**Computed density, basal-plane Drude plasma energy, density of states near the Fermi level and product of resistivity and mean free path in crystals of three elements**

Calculations with PBEsol in the unnamed code give the density, basal-plane Drude plasma energy, density of states near the Fermi level and product of resistivity and mean free path of the 10 crystals of three elements listed here.

```json
[
  {"crystal": "Al2CuRu3", "structure": "P4/mmm", "density (g/cm³)": 9.0, "basal-plane Drude plasma energy (eV)": 6.550, "DOS within 0.2 eV of the Fermi level (states/eV per atom)": 1.12, "resistivity × mean free path (×10⁻¹⁶ Ω m²)": 6.03},
  {"crystal": "GaNiCu", "structure": "P3m1", "density (g/cm³)": 8.8, "basal-plane Drude plasma energy (eV)": 5.540, "DOS within 0.2 eV of the Fermi level (states/eV per atom)": 0.56, "resistivity × mean free path (×10⁻¹⁶ Ω m²)": 8.53},
  {"crystal": "TiTa2C3", "structure": "P-3m1", "density (g/cm³)": 11.6, "basal-plane Drude plasma energy (eV)": 6.609, "DOS within 0.2 eV of the Fermi level (states/eV per atom)": 0.30, "resistivity × mean free path (×10⁻¹⁶ Ω m²)": 8.75},
  {"crystal": "TiAgIr2", "structure": "P4/mmm", "density (g/cm³)": 15.3, "basal-plane Drude plasma energy (eV)": 4.630, "DOS within 0.2 eV of the Fermi level (states/eV per atom)": 0.77, "resistivity × mean free path (×10⁻¹⁶ Ω m²)": 10.04},
  {"crystal": "Ta2NbRu3", "structure": "P4/mmm", "density (g/cm³)": 13.5, "basal-plane Drude plasma energy (eV)": 4.890, "DOS within 0.2 eV of the Fermi level (states/eV per atom)": 0.74, "resistivity × mean free path (×10⁻¹⁶ Ω m²)": 10.79},
  {"crystal": "NiCu2Ru", "structure": "I4/mmm", "density (g/cm³)": 10.1, "basal-plane Drude plasma energy (eV)": 3.650, "DOS within 0.2 eV of the Fermi level (states/eV per atom)": 1.18, "resistivity × mean free path (×10⁻¹⁶ Ω m²)": 11.65},
  {"crystal": "Al3NiPt", "structure": "P3m1", "density (g/cm³)": 7.5, "basal-plane Drude plasma energy (eV)": 5.757, "DOS within 0.2 eV of the Fermi level (states/eV per atom)": 0.21, "resistivity × mean free path (×10⁻¹⁶ Ω m²)": 15.68},
  {"crystal": "Hf2AlN", "structure": "R-3m", "density (g/cm³)": 10.7, "basal-plane Drude plasma energy (eV)": 4.326, "DOS within 0.2 eV of the Fermi level (states/eV per atom)": 0.33, "resistivity × mean free path (×10⁻¹⁶ Ω m²)": 16.17},
  {"crystal": "YZnSn", "structure": "P6_3/mmc", "density (g/cm³)": 7.0, "basal-plane Drude plasma energy (eV)": 3.831, "DOS within 0.2 eV of the Fermi level (states/eV per atom)": 0.45, "resistivity × mean free path (×10⁻¹⁶ Ω m²)": 16.83},
  {"crystal": "SrCuP", "structure": "P6_3/mmc", "density (g/cm³)": 5.0, "basal-plane Drude plasma energy (eV)": 1.758, "DOS within 0.2 eV of the Fermi level (states/eV per atom)": 0.12, "resistivity × mean free path (×10⁻¹⁶ Ω m²)": 88.35}
]
```

Crystals with a larger product of resistivity and mean free path tend to have a lower basal-plane Drude plasma energy. The trend does not hold everywhere. Compared with TiAgIr2, Al3NiPt has a larger product of resistivity and mean free path (15.68 ×10⁻¹⁶ Ω m² against 10.04 ×10⁻¹⁶ Ω m²), but its basal-plane Drude plasma energy is higher (5.757 eV against 4.630 eV). The highest basal-plane Drude plasma energy in the table belongs to TiTa2C3 (6.609 eV), the lowest to SrCuP (1.758 eV).